**Density of states near the Fermi level and mean nearest-neighbour distance for a set of films with (110) faces that contain copper**

For 6 films with (110) faces that contain copper, density of states near the Fermi level and mean nearest-neighbour distance were calculated with CP2K at the PBE level, and the results are collected below.

<table>
<tr><th>crystal</th><th>crystal structure</th><th>film</th><th>DOS within 0.2 eV of the Fermi level (states/eV per atom)</th><th>mean nearest-neighbour distance (Å)</th></tr>
<tr><td>Zr4CuAgPt2(110)</td><td>–</td><td>9 Å, Ag at the surface</td><td>0.905</td><td>2.812</td></tr>
<tr><td>Zr2CuPt(110)</td><td>–</td><td>9 Å, Cu at the surface</td><td>0.986</td><td>2.754</td></tr>
<tr><td>LiZr4CuPt2(110)</td><td>–</td><td>9 Å, Li at the surface</td><td>1.323</td><td>2.856</td></tr>
<tr><td>Zr4CuAuPt2(110)</td><td>–</td><td>9 Å, Au at the surface</td><td>0.856</td><td>2.816</td></tr>
<tr><td>Al2NiCu(110)</td><td>P4/mmm</td><td>4.1 Å</td><td>0.362</td><td>2.487</td></tr>
<tr><td>AlNi2Cu(110)</td><td>–</td><td>8 Å, Cu at the surface</td><td>0.521</td><td>2.428</td></tr>
</table>

In general, the mean nearest-neighbour distance is larger where the density of states near the Fermi level is higher, with some exceptions. For Zr2CuPt(110) and Zr4CuAuPt2(110), things go the other way: Zr2CuPt(110) leads in density of states near the Fermi level with 0.986 states/eV per atom against 0.856 states/eV per atom, but its mean nearest-neighbour distance is smaller, at 2.754 Å compared with 2.816 Å. Ranked by density of states near the Fermi level, LiZr4CuPt2(110) stands at the top with 1.323 states/eV per atom and Al2NiCu(110) at the bottom with 0.362 states/eV per atom.